Using LDA in GPAW, we calculate the effective hole mass, effective electron mass and band gap for each of 12 crystals of three elements. The table shows the values. Before these calculations, r2SCAN+D3(BJ) relaxes all crystal structures.

| crystal | structure | hole mass (mₑ) | electron mass (mₑ) | band gap (eV) |
|---|---|---|---|---|
| H4C8N | P-1 | 2.906 | 2.3 | 1.4 |
| SrPbF4 | P4/nmm | 2.652 | 0.6 | 4.0 |
| CaPbF4 | P4/nmm | 2.319 | 0.6 | 3.9 |
| Sn3Se5S | P31m | 1.090 | 0.3 | 0.6 |
| Hf2SnS6 | C2/m | 0.898 | 0.6 | 0.6 |
| Hg4SeS3 | Pm | 0.738 | 0.4 | 1.0 |
| WMo3S8 | Cm | 0.736 | 0.7 | 0.8 |
| ZnSn3O4 | Pmm2 | 0.592 | 0.5 | 0.5 |
| ZrSn3S8 | P2/m | 0.524 | 0.5 | 0.4 |
| In4Se3S | P1 | 0.292 | 0.2 | 0.9 |
| Hf3Se5S | R3 | 0.251 | 0.5 | 0.4 |
| In2SeS | Pnma | 0.156 | 0.1 | 0.4 |

Of all entries, H4C8N shows the largest effective hole mass (2.906 mₑ) and In2SeS the smallest effective hole mass (0.156 mₑ). We see band gap and effective hole mass move together in most rows: a crystal with a larger band gap usually has a larger effective hole mass. In4Se3S and Sn3Se5S go against this tendency. The band gap of In4Se3S is larger (0.9 eV against 0.6 eV), yet its effective hole mass is smaller (0.292 mₑ against 1.090 mₑ). Averaged over the 8 crystals that contain sulfur, the effective hole mass is 0.586 mₑ, against 2.117 mₑ for the remaining crystals.